The table below lists the lattice parameter a and minimum direct gap of 8 crystals of space group R32 that contain oxygen, as calculated with PBE in the unnamed plane-wave code.

```
crystal     a (Å)  minimum direct gap (eV)
GeSnO3      5.634                      0.7
YAl2BiO6    5.363                      2.7
ScGaO3      5.200                      3.8
YScO3       5.598                      4.4
NaBe2BO3F2  4.427                      5.6
RbBe2BO3F2  4.473                      5.9
CsBe2BO3F2  4.492                      5.9
KBe2BO3F2   4.457                      6.0
```

- The minimum direct gap ranges from 0.7 eV for GeSnO3 to 6.0 eV for KBe2BO3F2.
- The minimum direct gap and the lattice parameter a are seen to move in opposite directions in most cases, so that crystals with a larger minimum direct gap tend to show a smaller lattice parameter a.
- If RbBe2BO3F2 is compared with NaBe2BO3F2, the tendency is seen to be reversed. The minimum direct gap of RbBe2BO3F2 (5.9 eV) is larger than that of NaBe2BO3F2 (5.6 eV), whereas its lattice parameter a (4.473 Å) is larger than that of NaBe2BO3F2 (4.427 Å).
- For the 4 crystals that contain boron, the minimum direct gap averages 5.8 eV. The remaining crystals average 2.9 eV.